The table lists maximum shift of a host atom, maximum gap near the Fermi level and outward shift of the neighbours for 13 point defects in crystals that contain antimony, calculated with PBEsol in VASP 6.6.1.

| crystal | crystal structure | defect | max. shift of a host atom (Å) | max. gap near the Fermi level (eV) | mean outward shift of neighbours (Å) |
|---|---|---|---|---|---|
| Al4Sb3P | P-43m | Al vacancy, cell of 31 atoms | 0.388 | 0.564 | -0.299 |
| Sb4AsTe4Br | – | Te vacancy (site 1 of 4), sheet, cell of 19 atoms | 0.629 | 0.230 | -0.242 |
| Li3SbS3 | R-3 | S vacancy, cell of 27 atoms | 0.333 | 1.065 | 0.069 |
| Sb4Te5Se | – | Sb-on-Te antisite (site 1 of 3), sheet, cell of 20 atoms | 0.146 | 0.524 | -0.122 |
| Ga8SbAs6P | Pmm2 | P-on-As antisite (site 3 of 3), cell of 32 atoms | 0.072 | 0.353 | -0.071 |
| Al4Sb3As | Cm | Al vacancy (site 4 of 4), cell of 31 atoms | 0.417 | 0.476 | -0.380 |
| Al3GaSb2As2 | Pm | As-on-Sb antisite (site 2 of 2), cell of 32 atoms | 0.155 | 0.294 | -0.145 |
| InAlSb2 | P3m1 | Al-on-In antisite (site 1 of 3), cell of 36 atoms | 0.135 | 0.411 | -0.116 |
| Cs2AgSbCl6 | Fm-3m | Cl vacancy, cell of 29 atoms | 0.338 | 0.669 | -0.043 |
| Al2InSb3 | P3m1 | Al vacancy (site 2 of 2), cell of 23 atoms | 0.385 | 0.537 | -0.284 |
| GeBiSbTe4 | – | Bi-on-Te antisite (next to 3 Bi), sheet, cell of 28 atoms | 0.114 | 0.481 | -0.103 |
| Sb2Se3 | – | Se-on-Sb antisite, sheet, cell of 35 atoms | 0.206 | 0.292 | -0.139 |
| Al3InSb4 | Amm2 | In vacancy, cell of 31 atoms | 0.498 | 0.579 | -0.444 |

Of all entries, the S vacancy in Li3SbS3 has the largest outward shift of the neighbours, 0.069 Å, and the In vacancy in Al3InSb4 the smallest outward shift of the neighbours, -0.444 Å. Maximum shift of a host atom tends to be smaller where outward shift of the neighbours is larger. One exception: the outward shift of the neighbours of the S vacancy in Li3SbS3 is larger than that of the Al-on-In antisite in InAlSb2, 0.069 Å against -0.116 Å, yet its maximum shift of a host atom, 0.333 Å, is larger than 0.135 Å.